## Computed band gap and surface energy for a set of films that contain cadmium

We begin with a table of 15 films that contain cadmium and their band gap and surface energy. The values come from calculations with PBE, carried out in GPAW.

```
crystal            crystal structure    film  band gap (eV)  surface energy (J/m²)
Cd2TeSe(11-20)                  P3m1  11.3 Å          1.236                  0.174
ZnCdSeS(11-20)                   R3m   4.1 Å          2.248                  0.183
CdHgTeSe(11-20)                  R3m   6.8 Å          1.073                  0.184
MgZnCd2Te4(010)                   Cm   9.2 Å          1.694                  0.222
ZnCd2TeSe2(11-20)               P3m1   8.8 Å          1.394                  0.252
MgZn2CdS4(11-20)                P3m1   7.9 Å          2.388                  0.369
MnCdS2(11-20)                    R3m   8.2 Å          0.553                  0.391
BaCdSbF(100)                  P4/nmm   7.0 Å          0.458                  0.486
NaCdAu2Ge2(100)                 Imm2   6.4 Å          0.000                  0.534
Mg3Cd(0001)                 P6_3/mmc   7.6 Å          0.000                  0.593
Li2MgCd(110)                 Heusler   9.5 Å          0.000                  0.641
LiCd(111)                      Fd-3m   7.8 Å          0.000                  0.645
Al2Cd(100)                    I4/mmm  10.6 Å          0.000                  0.650
SrAlCdSi2(11-20)                P3m1   8.6 Å          0.000                  0.728
MgCd2O3(10-10)                 P-3m1  11.2 Å          0.000                  1.616
```

Of all the crystals listed, MgCd2O3(10-10) has the highest surface energy, at 1.616 J/m². The lowest surface energy belongs to Cd2TeSe(11-20), at 0.174 J/m². There is a tendency in the table for the surface energy to be lower where the band gap is larger.

An exception is MgZn2CdS4(11-20). Its band gap (2.388 eV) is larger than that of Cd2TeSe(11-20) (1.236 eV), while its surface energy (0.369 J/m²) is higher than that of Cd2TeSe(11-20) (0.174 J/m²). The tendency does not hold for ZnCd2TeSe2(11-20) and CdHgTeSe(11-20) either. Of the two, ZnCd2TeSe2(11-20) has the larger band gap, 1.394 eV against 1.073 eV for CdHgTeSe(11-20), while its surface energy, 0.252 J/m², is higher than the 0.184 J/m² found for CdHgTeSe(11-20). Among the crystals, 4 contain selenium. Their mean surface energy is 0.198 J/m², against 0.625 J/m² for the other crystals.